### Computed band gap and ionisation energy for selected films with (001) faces

The values in the table were not taken from experiment but calculated with PBE+D4 in CP2K: they gave the band gap and ionisation energy of 6 films with (001) faces. The calculations started from structures that had been relaxed with PBEsol.

```
crystal,crystal structure,film,band gap (eV),ionisation energy (eV)
Na2S(001),Pnma,4.2 Å,1.621,3.0
SrO(001),rock salt,15.4 Å,2.701,3.5
AlN(001),rock salt,16.2 Å,3.582,4.8
Li2HIO(001),Pnma,13.0 Å,3.905,5.8
CsCNO(001),Pnma,11.2 Å,4.508,5.6
KF(001),rock salt,10.6 Å,5.331,6.0
```

Of all entries, KF(001) had the highest ionisation energy (6.0 eV) and Na2S(001) the lowest ionisation energy (3.0 eV). On the whole, the ionisation energy was higher where the band gap was larger. This did not hold for CsCNO(001) and Li2HIO(001). Although the band gap was larger for CsCNO(001) (4.508 eV) than for Li2HIO(001) (3.905 eV), the ionisation energy of CsCNO(001) (5.6 eV) was lower than that of Li2HIO(001) (5.8 eV).